Computed with PBEsol (unnamed code): density and density of states near the Fermi level for 10 crystals that contain antimony.

| crystal | density (g/cm³) | DOS within 0.2 eV of the Fermi level (states/eV per atom) |
|---|---|---|
| Al4SbP3 (R3m) | 3.0 | 0.0 |
| SnSb2Te2S2 (R-3m) | 6.2 | 0.1 |
| AlGa4Sb4N (R3m) | 5.4 | 0.1 |
| ScSb (rock salt) | 5.7 | 0.2 |
| KCuSbO3 (Imm2) | 5.5 | 0.2 |
| MnPtSb (half-Heusler) | 10.7 | 0.3 |
| Ga2InSb2N (P3m1) | 5.9 | 0.3 |
| Ag2AuSb (P-3m1) | 11.6 | 0.3 |
| InSb (I-4m2) | 7.4 | 0.4 |
| V3Sb2 (R-3m) | 7.6 | 0.9 |

Crystals with a higher density mostly have a higher density of states near the Fermi level too. SnSb2Te2S2 and ScSb go against this: SnSb2Te2S2 has the higher density (6.2 g/cm³ vs 5.7 g/cm³), yet its density of states near the Fermi level is lower (0.1 states/eV per atom vs 0.2 states/eV per atom). The density ranges from 3.0 g/cm³ for Al4SbP3 to 11.6 g/cm³ for Ag2AuSb.